Gap between filled and empty levels and distance to the site's neighbours for a set of point defects in crystals that contain oxygen

Set out below are the gap between filled and empty levels and distance to the site's neighbours of 10 point defects in crystals that contain oxygen. Every value was calculated with the unnamed plane-wave code, using PBEsol.

| crystal | crystal structure | defect | gap between filled and empty levels (eV) | mean distance to neighbours (Å) |
|---|---|---|---|---|
| Si2CO6 | C2 | 16.7% B | 0.00 | 1.452 |
| CaMoO4 | I4_1/a | W-doped, cell of 48 atoms | 3.41 | 1.792 |
| Ba2CoO4 | Pnma | Pt-doped, cell of 28 atoms | 0.00 | 1.927 |
| Mg3Zn2CdO6 | P31m | Li-doped, cell of 36 atoms | 0.00 | 1.964 |
| SnO2 | Pa-3 | Te-doped, cell of 24 atoms | 1.56 | 2.164 |
| Bi2SeO2 | I4/mmm | Y-doped, cell of 25 atoms | 0.84 | 2.259 |
| MgSnO3 | R-3 | Sb-doped, cell of 40 atoms | 0.00 | 2.272 |
| Ca2NbBiO6 | Amm2 | Sr-doped, cell of 40 atoms | 3.13 | 2.489 |
| AgMo2BiO8 | I-4 | Na-doped, cell of 48 atoms | 2.04 | 2.495 |
| BaO | NiAs type | 4.17% Br | 0.00 | 3.045 |

The distance to the site's neighbours does not appear to follow the gap between filled and empty levels in any consistent way here. Of the crystals in the table, BaO with 4.17% Br has the largest distance to the site's neighbours, at 3.045 Å, and Si2CO6 with 16.7% B the smallest, at 1.452 Å.